## A worked example: effective hole mass and band gap in crystals of three elements

We calculated the effective hole mass and band gap of 10 crystals of three elements with GLLB-SC, running the calculations in GPAW 26.7.0. The table gathers the results. The geometry of each crystal comes from an earlier relaxation with PBEsol, a separate method.

| crystal | hole mass (mₑ) | band gap (eV) |
|---|---|---|
| GaBP2 (P3m1) | 0.3 | 0.7 |
| Al5GaSb6 (P3m1) | 0.2 | 1.0 |
| CdPbSe2 (R3m) | 0.6 | 2.1 |
| Ba3PbTe4 (Pm-3m) | 0.5 | 2.4 |
| MgCdSe2 (P3m1) | 0.5 | 2.7 |
| GaCuI4 (I-4) | 0.7 | 3.0 |
| PbSb2O6 (P-31m) | 0.8 | 3.4 |
| HfTiO4 (Pmc2_1) | 4.5 | 5.1 |
| LiPN2 (I-42d) | 1.3 | 6.7 |
| SrPb2F6 (P-3m1) | 5.6 | 7.7 |

As a rough rule, crystals with a larger effective hole mass also tend to have a larger band gap. CdPbSe2 and MgCdSe2 run against this tendency. CdPbSe2 has the larger effective hole mass of the two (0.6 mₑ and 0.5 mₑ), while its band gap is smaller (2.1 eV and 2.7 eV).